The table lists the change in volume per atom and distance to the site's neighbours of 12 phosphorus-doped crystals. All values were calculated with CHGNet 0.3.0 in the chgnet package.

```
crystal       crystal structure                     defect  change in volume (%)  mean distance to neighbours (Å)
SiC                      P6_3mc  P-doped, cell of 48 atoms                  2.30                           2.1577
Si5SnC6                    P3m1  P-doped, cell of 36 atoms                  3.26                           2.1984
ZnS                      P6_3mc  P-doped, cell of 32 atoms                  0.72                           2.3030
MnZn5Se6                   Pmm2  P-doped, cell of 24 atoms                 −1.48                           2.3441
Si13Ge                      R3m  P-doped, cell of 42 atoms                 −0.35                           2.3576
MgZn5S6                    P3m1  P-doped, cell of 36 atoms                  0.39                           2.4136
AlAs                zinc blende  P-doped, cell of 54 atoms                 −0.22                           2.4209
SiGe7                      P3m1  P-doped, cell of 32 atoms                 −0.08                           2.4524
Li3NbO4                   I-43m  P-doped, cell of 32 atoms                  5.38                           2.4881
Cd4SeS3                   P-43m  P-doped, cell of 32 atoms                  0.47                           2.5195
Cd2Hg3Te3Se2                 Cm  P-doped, cell of 30 atoms                 −0.90                           2.5251
ZrO2                     P2_1/c  P-doped, cell of 24 atoms                  1.79                           2.5304
```

Sorting by the change in volume per atom does not sort the distance to the site's neighbours in any clear way. The crystals that contain selenium number 3. They have a mean change in volume per atom of −0.64 %. For the rest it is 1.47 %.